# Minimum direct gaps of crystals that contain fluorine: calculated values

The table lists the minimum direct gaps of 11 crystals that contain fluorine, as calculated at the LDA level with PySCF. The crystal structures had been relaxed beforehand with r2SCAN. The mean atomic mass was determined from the formula of each crystal, not from the calculations.

\begin{tabular}{lrr}
\hline
crystal & mean atomic mass (u) & minimum direct gap (eV) \\
\hline
Cs3TeF (Pm-3m) & 109 & 2.0 \\
Rb3TeF (Pm-3m) & 81 & 1.8 \\
BaF2 (P-62m) & 58 & 6.2 \\
K3TeF (Pm-3m) & 53 & 2.3 \\
Na3TeF (Pm-3m) & 43 & 2.4 \\
SrF2 (P-62m) & 42 & 6.6 \\
CaF2 (P-62m) & 26 & 6.8 \\
LiF (CsCl type) & 13 & 8.6 \\
LiF (zinc blende) & 13 & 7.6 \\
LiF (rock salt) & 13 & 9.2 \\
LiF (wurtzite) & 13 & 7.5 \\
\hline
\end{tabular}

Among the crystals listed, the minimum direct gap is largest for LiF (rock salt), at 9.2 eV, and smallest for Rb3TeF, at 1.8 eV. The minimum direct gap and the mean atomic mass are found to change in opposite directions in most cases. Cs3TeF goes against this: its minimum direct gap is larger than that of Rb3TeF (2.0 eV against 1.8 eV), yet its mean atomic mass is higher (109 u against 81 u).